## Mean nearest-neighbour distance and surface energy in films with (010) faces that contain silicon

The mean nearest-neighbour distance and surface energy of 13 films with (010) faces that contain silicon were calculated with MACE-MPA-0 in MACE and are tabulated below.

| crystal | crystal structure | film | mean nearest-neighbour distance (Å) | surface energy (J/m²) |
|---|---|---|---|---|
| ZrIr2MoSi2(010) | Pmc2_1 | 7.2 Å | 2.450 | 2.36 |
| ZrPtSi(010) | Pnma | 7.8 Å | 2.538 | 2.11 |
| TiSi2(010) | Fddd | 8.3 Å | 2.531 | 2.00 |
| Si2N2O(010) | Cmc2_1 | 5.5 Å | 1.640 | 1.93 |
| Nb3WSi8(010) | Immm | 4.1 Å | 2.518 | 1.92 |
| SiO2(010) | Pna2_1 | 10.7 Å | 1.602 | 1.88 |
| HfTiSiGe(010) | P2_1/m | 5.5 Å | 2.546 | 1.66 |
| Al2SiGeO7(010) | Cm | 7.9 Å | 1.734 | 1.58 |
| NbWSi3Ge(010) | Amm2 | 4.6 Å | 2.555 | 1.57 |
| Sc2Pt3Si2(010) | Pbam | 8.7 Å | 2.548 | 1.54 |
| La2CdSi(010) | Amm2 | 4.5 Å | 2.893 | 0.74 |
| TiSiO4(010) | Cmmm | 12.7 Å | 1.813 | 0.68 |
| Li4SiGeO6(010) | Cm | 14.2 Å | 1.765 | 0.61 |

Of the crystals listed, La2CdSi(010) has the largest mean nearest-neighbour distance (2.893 Å) and SiO2(010) the smallest mean nearest-neighbour distance (1.602 Å). Here surface energy gives no clear indication of mean nearest-neighbour distance. The surface energy of Si2N2O(010) (1.93 J/m²) is close to that of Nb3WSi8(010) (1.92 J/m²), while the mean nearest-neighbour distance is 1.640 Å and 2.518 Å respectively.